Computed values of effective electron mass, mean nearest-neighbour distance and minimum direct gap for crystals that contain antimony

The table lists the effective electron mass, mean nearest-neighbour distance and minimum direct gap of 11 crystals that contain antimony, as calculated with r2SCAN in VASP. The mean atomic mass given in the table is derived from the formula, not from the calculations.

| crystal | electron mass (mₑ) | mean nearest-neighbour distance (Å) | mean atomic mass (u) | minimum direct gap (eV) |
|---|---|---|---|---|
| Zn2Sn2SbAsP2 (P1) | 0.051 | 2.4604 | 78.35 | 0.498 |
| Rb3Sb (P6_3/mmc) | 0.152 | 3.7132 | 94.54 | 0.571 |
| Al5Sb3As2 (R3m) | 0.132 | 2.5468 | 65.00 | 0.819 |
| AlCdSbSe (R3m) | 0.120 | 2.5549 | 85.03 | 0.883 |
| Al2InSbAs2 (Imm2) | 0.091 | 2.5440 | 73.40 | 0.889 |
| CuAgSb2S4 (Pmn2_1) | 0.371 | 2.3781 | 67.90 | 0.992 |
| Al7Sb2P5 (R3m) | 0.340 | 2.4060 | 41.95 | 1.093 |
| Al2SbAs (Pmn2_1) | 0.346 | 2.5104 | 62.66 | 1.197 |
| LaSc2SbO6 (R32) | 0.472 | 2.1308 | 44.66 | 1.343 |
| Al3SbAs2 (Imm2) | 0.327 | 2.4920 | 58.76 | 1.369 |
| Ba2InSbO6 (P4/mmm) | 0.248 | 2.1856 | 60.72 | 1.650 |

Of all entries, the mean nearest-neighbour distance is largest for Rb3Sb (3.7132 Å) and smallest for LaSc2SbO6 (2.1308 Å). The mean atomic mass is mostly higher where the mean nearest-neighbour distance is larger. An exception is formed by Al5Sb3As2 and Zn2Sn2SbAsP2: the mean nearest-neighbour distance of Al5Sb3As2 (2.5468 Å) is larger than that of Zn2Sn2SbAsP2 (2.4604 Å), yet its mean atomic mass (65.00 u) is lower than that of Zn2Sn2SbAsP2 (78.35 u). Although AlCdSbSe and Al2SbAs have almost equal mean nearest-neighbour distances, 2.5549 Å and 2.5104 Å, their mean atomic masses are clearly different, at 85.03 u and 62.66 u.